For 10 selenium-doped crystals, gap between filled and empty levels and distance to the site's neighbours were computed. The method was r2SCAN+D3(BJ), and the program was the unnamed code. The table shows the results.

| crystal | crystal structure | defect | gap between filled and empty levels (eV) | mean distance to neighbours (Å) |
|---|---|---|---|---|
| Mo2SBr2 | Cmcm | Se-doped, cell of 30 atoms | 0.0 | 2.5387 |
| InSbTe2S | R3m | Se-doped, cell of 35 atoms | 0.5 | 2.7888 |
| GaAgO2 | Pna2_1 | Se-doped, cell of 32 atoms | 0.2 | 2.3646 |
| Al2AsP | P3m1 | Se-doped, cell of 48 atoms | 0.0 | 2.5293 |
| SrBi2O6 | P-31m | Se-doped, cell of 27 atoms | 0.8 | 2.6265 |
| AlGaPN | R3m | Se-doped, cell of 28 atoms | 0.0 | 2.4037 |
| NbGaO4 | C2/m | Se-doped, cell of 36 atoms | 2.3 | 2.3585 |
| Ga6PN5 | Cm | Se-doped, cell of 24 atoms | 0.0 | 2.3990 |
| TiS2 | CdI2 type | Se-doped, cell of 27 atoms | 0.1 | 2.5466 |
| ZnAg2SiS4 | Pc | Se-doped, cell of 32 atoms | 2.2 | 2.5022 |

The mean gap between filled and empty levels is 0.0 eV for the 3 crystals that contain phosphorus. It is 0.9 eV for the rest. Here the gap between filled and empty levels says little about the distance to the site's neighbours. No clear trend is seen.